Effective hole mass, density, band gap and mean nearest-neighbour distance of crystals that contain lead

We calculated the effective hole mass, density, band gap and mean nearest-neighbour distance of 15 crystals that contain lead with vdW-DF-cx, using SIESTA, and collected the results in the table below.

```
crystal           structure  hole mass (mₑ)  density (g/cm³)  band gap (eV)  mean nearest-neighbour distance (Å)
HfPbN2               P4/nmm           0.240            10.67          0.645                               2.1346
TaPb2BiO6               R-3           1.596             9.89          1.897                               2.1472
ZrHfPb2O6              I4mm           0.562             9.04          2.247                               2.1496
PbF2                   Pnma           1.614             8.49          4.184                               2.4924
TaPb2SbO6              Pmm2           1.225             8.37          0.629                               2.0839
Hg2Pb3S5               C2/m           0.414             8.17          0.454                               2.8157
ZrTiPb2O6              I4mm           0.491             8.08          2.297                               2.0757
GePbO2                 P4mm           1.211             7.94          0.887                               2.1676
PbS               rock salt           0.128             7.50          0.434                               2.9813
CsPbF3     cubic perovskite           0.350             5.78          2.861                               2.6253
ZnPbS2                P-6m2           1.145             5.13          0.649                               2.4900
CsPbI3     cubic perovskite           0.121             4.80          1.285                               3.4076
CsPbBr3    cubic perovskite           0.151             4.64          1.610                               3.2051
CsPbCl3    cubic perovskite           0.196             4.07          2.031                               3.0679
KPbCl3     cubic perovskite           0.171             3.38          1.880                               3.0183
```

Crystals with a larger effective hole mass tend to have a smaller mean nearest-neighbour distance. PbF2 and ZrTiPb2O6 run the other way. The effective hole mass of PbF2, at 1.614 mₑ, is larger than the 0.491 mₑ of ZrTiPb2O6, yet the mean nearest-neighbour distance of PbF2 is larger, at 2.4924 Å against 2.0757 Å.

Going down the group, the effective hole mass falls at each step: CsPbF3 0.350 mₑ, CsPbCl3 0.196 mₑ, CsPbBr3 0.151 mₑ, CsPbI3 0.121 mₑ. Of all entries, PbF2 has the largest effective hole mass (1.614 mₑ) and CsPbI3 the smallest effective hole mass (0.121 mₑ). The 4 crystals that contain caesium have a mean effective hole mass of 0.204 mₑ, the rest one of 0.800 mₑ.